### Computed effective electron mass and minimum direct gap of crystals that contain scandium

This table holds the effective electron mass and minimum direct gap that I calculated for 12 crystals that contain scandium. The calculations were done with PBE in GPAW 26.7.0. The crystal structures were relaxed beforehand with PBEsol. I did not calculate the mean atomic mass. It is taken from the formula of each crystal.

| crystal | mean atomic mass (u) | electron mass (mₑ) | minimum direct gap (eV) |
|---|---|---|---|
| ScAlIn2As4 (P3m1) | 75.16 | 0.1 | 0.588 |
| YSc2Al3N6 (C2/m) | 28.65 | 0.2 | 0.727 |
| ScAlGa2Se6 (R3) | 68.52 | 0.1 | 0.890 |
| ScAlAs2 (P-4m2) | 55.45 | 0.5 | 1.289 |
| ScInCu2O4 (P2/m) | 43.86 | 0.6 | 1.432 |
| ScIn3O6 (R3) | 48.54 | 0.3 | 2.337 |
| ScAl2N3 (I-4m2) | 23.49 | 0.5 | 2.461 |
| ScGaIn2O6 (R3) | 44.03 | 0.3 | 2.657 |
| ScTaO4 (Cmc2_1) | 48.32 | 2.1 | 3.478 |
| LaScO3 (P3m1) | 46.37 | 1.0 | 3.822 |
| Sc3AlO6 (Cm) | 25.78 | 1.6 | 3.829 |
| YScAl2O6 (R32) | 28.38 | 3.2 | 4.077 |

Sorting by effective electron mass shows a tendency: the crystals with a larger effective electron mass mostly have a larger minimum direct gap. ScInCu2O4 and ScGaIn2O6 are an exception. ScInCu2O4 has the larger effective electron mass (0.6 mₑ against 0.3 mₑ). Yet its minimum direct gap is smaller, at 1.432 eV against 2.657 eV.

The largest minimum direct gap in the table belongs to YScAl2O6 (4.077 eV), the smallest to ScAlIn2As4 (0.588 eV). I separated the 7 crystals that contain oxygen from the rest. Their mean minimum direct gap is 3.090 eV, that of the rest 1.191 eV.